Calculated densities of states near the Fermi level for crystals that contain calcium

In the following table, 8 crystals that contain calcium are compared by their densities of states near the Fermi level. These values come from calculations with LDA in VASP. For the relaxation of the crystal structures, PBEsol was used, a different method from the one behind these values. The mean atomic mass in the table is not a result of the calculations. It follows directly from the formula of each crystal.

| crystal | structure | mean atomic mass (u) | DOS within 0.2 eV of the Fermi level (states/eV per atom) |
|---|---|---|---|
| CaCo2As2 | I4/mmm | 62 | 0.66 |
| CaZrMn2Co2 | Imm2 | 60 | 1.16 |
| CaFe2AsP | I4mm | 52 | 0.46 |
| BaCaNb2O6 | P4/mmm | 46 | 0.24 |
| CaCo2Si2 | I4/mmm | 43 | 0.43 |
| CaGeBP | P4/nmm | 39 | 0.27 |
| CaTi2S4 | C2/m | 38 | 0.60 |
| Ca2TiNbO6 | P4/mmm | 32 | 0.19 |

- The density of states near the Fermi level and the mean atomic mass seem to follow each other: in most cases, a crystal with a higher density of states near the Fermi level also has a higher mean atomic mass.
- An exception is CaTi2S4: its density of states near the Fermi level is higher than that of BaCaNb2O6 (0.60 states/eV per atom against 0.24 states/eV per atom), yet its mean atomic mass is lower (38 u against 46 u).
- CaZrMn2Co2 has the highest density of states near the Fermi level in the table (1.16 states/eV per atom), while the lowest density of states near the Fermi level belongs to Ca2TiNbO6 (0.19 states/eV per atom).
- A mean density of states near the Fermi level of 0.75 states/eV per atom is found for the 3 crystals that contain cobalt, while the other crystals have a mean of 0.35 states/eV per atom.